Titanium-doped crystals that contain oxygen, calculated maximum atomic spin moment, change in volume per atom, distance to the site's neighbours and gap between filled and empty levels

This page collects calculated maximum atomic spin moment, change in volume per atom, distance to the site's neighbours and gap between filled and empty levels for 6 titanium-doped crystals that contain oxygen. The calculations used PBEsol in Quantum ESPRESSO.

```
crystal	crystal structure	defect	max. spin moment of an atom (μB)	change in volume (%)	mean distance to neighbours (Å)	gap between filled and empty levels (eV)
Si3Bi2O9	P6_3/m	Ti-doped, cell of 28 atoms	0.581	-3.121	1.9013	0.5
NbInO4	P2/c	Ti-doped, cell of 24 atoms	0.120	-0.695	1.9789	0.0
VMnCuO4	Cmcm	Ti-doped, cell of 28 atoms	3.608	-0.717	1.8357	0.0
LiNbO3	R3c	Ti-doped, cell of 40 atoms	0.143	-0.519	1.9736	0.0
NaLiTa2O6	R3	Ti-doped, cell of 40 atoms	0.124	-0.500	1.9633	0.0
ScAlO3	R3	Ti-doped, cell of 40 atoms	0.558	-0.162	2.0608	0.0
```

Of all entries, Ti-doped ScAlO3 has the largest distance to the site's neighbours, 2.0608 Å. Ti-doped VMnCuO4 has the smallest one, 1.8357 Å. Where the distance to the site's neighbours is larger, the change in volume per atom is usually larger too. The tendency does not hold for Ti-doped NbInO4 compared with Ti-doped NaLiTa2O6. Ti-doped NbInO4 has the larger distance to the site's neighbours, 1.9789 Å against 1.9633 Å. Its change in volume per atom of −0.695 % is still smaller than the −0.500 % of Ti-doped NaLiTa2O6.